### Copper vacancies in crystals that contain phosphorus: maximum shift of a host atom, outward shift of the neighbours and defect formation energy

The maximum shift of a host atom, outward shift of the neighbours and defect formation energy of 6 copper vacancies in crystals that contain phosphorus were obtained from PBEsol calculations run in VASP, and the results are tabulated here.

| crystal | crystal structure | defect | max. shift of a host atom (Å) | mean outward shift of neighbours (Å) | defect formation energy (eV) |
|---|---|---|---|---|---|
| MgCuP | Pnma | Cu vacancy, cell of 23 atoms | 0.1 | 0.0 | 0.43 |
| YZnCuP2 | P3m1 | Cu vacancy, cell of 29 atoms | 0.1 | 0.0 | 0.95 |
| Cu6AsP | P4/mmm | Cu vacancy (next to 8 Cu and 4 P), cell of 31 atoms | 0.1 | -0.1 | 0.37 |
| Eu2CuAgP2 | P-6m2 | Cu vacancy, cell of 23 atoms | 0.1 | 0.1 | 0.23 |
| BaGaCuP2 | I-4m2 | Cu vacancy, cell of 24 atoms | 0.1 | 0.0 | 0.56 |
| CuP2 | P2_1/c | Cu vacancy, cell of 23 atoms | 0.2 | 0.0 | 0.52 |

Within this table, no clear connection was found between the defect formation energy of a crystal and its outward shift of the neighbours. The calculated defect formation energy was highest for the Cu vacancy in YZnCuP2 (0.95 eV) and lowest for the Cu vacancy in Eu2CuAgP2 (0.23 eV).

All defects were taken as neutral, with energies referred to atoms exchanged with the pure elements.